The following data cover 13 crystals that contain sodium. For each, the table gives the band gap and formation energy, calculated with mBEEF in VASP.

| crystal | band gap (eV) | formation energy (eV/atom) |
|---|---|---|
| NaLi2As (Heusler) | 1.79 | -0.709 |
| Na5Li3 (Im-3m) | 0.00 | 0.042 |
| NaLi2P (Heusler) | 2.18 | -0.685 |
| NaLiIr2O6 (R3) | 0.00 | -1.134 |
| NaGaSnS4 (I-4) | 2.95 | -0.817 |
| Na4InBH8Cl2O8 (P-4m2) | 4.42 | -1.611 |
| Na2BH4ClO4 (P4/nmm) | 5.86 | -1.739 |
| Na2InH4ClO4 (P4/nmm) | 4.23 | -1.485 |
| BaNa2SiSe4 (I-42m) | 3.05 | -1.338 |
| BaNa2SiTe4 (I-42m) | 1.78 | -1.022 |
| BaNa2SiS4 (I-42m) | 3.69 | -1.534 |
| NaLi2Sb (Heusler) | 1.20 | -0.656 |
| KNaNb2O6 (R3m) | 3.26 | -2.771 |

Of the crystals listed, Na5Li3 has the highest formation energy, at 0.042 eV/atom, and KNaNb2O6 has the lowest formation energy, at -2.771 eV/atom. The formation energy and the band gap tend to run in opposite directions here. Where the formation energy is higher, the band gap is mostly smaller. Compare NaLi2P with NaLiIr2O6: the formation energy of NaLi2P is higher (-0.685 eV/atom against -1.134 eV/atom), while its band gap is larger (2.18 eV against 0.00 eV). This runs against the tendency. Another case that does not follow the tendency involves Na4InBH8Cl2O8 and KNaNb2O6. With -1.611 eV/atom, the formation energy of Na4InBH8Cl2O8 is higher than the -2.771 eV/atom of KNaNb2O6, while the band gap of Na4InBH8Cl2O8 is larger, 4.42 eV against 3.26 eV.